## On the surface energy and mean nearest-neighbour distance of films that contain tungsten

This section records the surface energy and mean nearest-neighbour distance calculated for 10 films that contain tungsten. All values came from PET-OMat-S calculations carried out in UPET 0.3.1.

| crystal | crystal structure | film | surface energy (J/m²) | mean nearest-neighbour distance (Å) |
|---|---|---|---|---|
| ZrWTe8(100) | P422 | 13.0 Å | 0.063 | 2.872 |
| Ta4WC5(010) | Immm | 8.8 Å | 1.015 | 2.147 |
| WSiC2(11-20) | P3m1 | 7.8 Å | 1.854 | 1.895 |
| W2MoSi6(110) | I4/mmm | 4.5 Å | 2.054 | 2.524 |
| Zr2WSi2(100) | P4/mbm | 13.3 Å | 2.377 | 2.572 |
| NbW2(010) | Cmmm | 4.5 Å | 2.744 | 2.627 |
| MnW(010) | Cmmm | 8.6 Å | 2.803 | 2.579 |
| TaV2W3(010) | Cmmm | 6.7 Å | 2.815 | 2.661 |
| NiPtW(010) | Imm2 | 5.6 Å | 2.886 | 2.600 |
| WMoC(010) | P2_12_12 | 7.8 Å | 2.970 | 2.081 |

The highest surface energy in the table was that of WMoC(010) (2.970 J/m²), and the lowest was that of ZrWTe8(100) (0.063 J/m²). No clear relation between the surface energy and the mean nearest-neighbour distance was apparent in this table.